# Band gap, ionisation energy and electron affinity for films with (110) faces: calculated values

Listed below are 7 films with (110) faces with their band gap, ionisation energy and electron affinity. All values were calculated with PBE in GPAW. The crystal structures had been relaxed with PBEsol before these calculations were made.

| crystal | crystal structure | film | band gap (eV) | ionisation energy (eV) | electron affinity (eV) |
|---|---|---|---|---|---|
| BeO(110) | P4_2/mnm | 4.9 Å | 5.49 | 6.967 | 1.48 |
| NaCl(110) | rock salt | 21.8 Å | 4.42 | 6.240 | 1.82 |
| Si3SeO5(110) | – | 11 Å, Se at the surface | 2.74 | 6.152 | 3.41 |
| InAlN2(110) | I-42d | 10.0 Å | 1.07 | 5.303 | 4.24 |
| InAs(110) | zinc blende | 6.5 Å | 0.40 | 4.875 | 4.48 |
| BC2N(110) | P222_1 | 7.7 Å | 0.67 | 5.255 | 4.59 |
| SnS2(110) | I-42d | 12.2 Å | 1.52 | 6.476 | 4.96 |

The ionisation energy ranges from 4.875 eV for InAs(110) to 6.967 eV for BeO(110). Where the ionisation energy is higher, the band gap is mostly larger too. Against this tendency, SnS2(110) has a higher ionisation energy than NaCl(110) (6.476 eV against 6.240 eV) and still a smaller band gap (1.52 eV against 4.42 eV).